# Calculated transverse speed of sound, minimum direct gap, elastic constant C11 and shear modulus of crystals of space group P-3m1

Below are 11 crystals of space group P-3m1 with their transverse speed of sound, minimum direct gap, elastic constant C11 and shear modulus. The values come from calculations with PBE, run in VASP.

| crystal | transverse speed of sound (km/s) | minimum direct gap (eV) | C11 (GPa) | shear modulus (GPa) |
|---|---|---|---|---|
| MgZn2N2 | 3.2 | 0.170 | 241.19 | 55.15 |
| LuYO3 | 2.3 | 4.220 | 251.35 | 42.59 |
| BaCd2As2 | 2.1 | 0.214 | 85.53 | 26.06 |
| Mg2GeO4 | 3.9 | 3.334 | 160.84 | 59.10 |
| NaLiV2O4 | 5.0 | 1.202 | 382.70 | 113.00 |
| CsKI2 | 1.2 | 3.764 | 13.09 | 4.42 |
| ScGa2InO6 | 3.7 | 2.110 | 267.63 | 76.80 |
| AlGa2InO6 | 3.6 | 2.015 | 273.20 | 71.43 |
| Sc2GaInO6 | 2.9 | 1.989 | 230.39 | 40.99 |
| GaInCu2O4 | 2.6 | 0.846 | 171.57 | 41.63 |
| GaIn2N3 | 3.1 | 0.348 | 280.87 | 76.02 |

The largest value of the minimum direct gap is 4.220 eV, for LuYO3. The smallest is 0.170 eV, for MgZn2N2. The minimum direct gap and the elastic constant C11 show no clear relation in this table.

Not every crystal in this list may be possible to make. The calculations do not decide this. Some exist only on paper.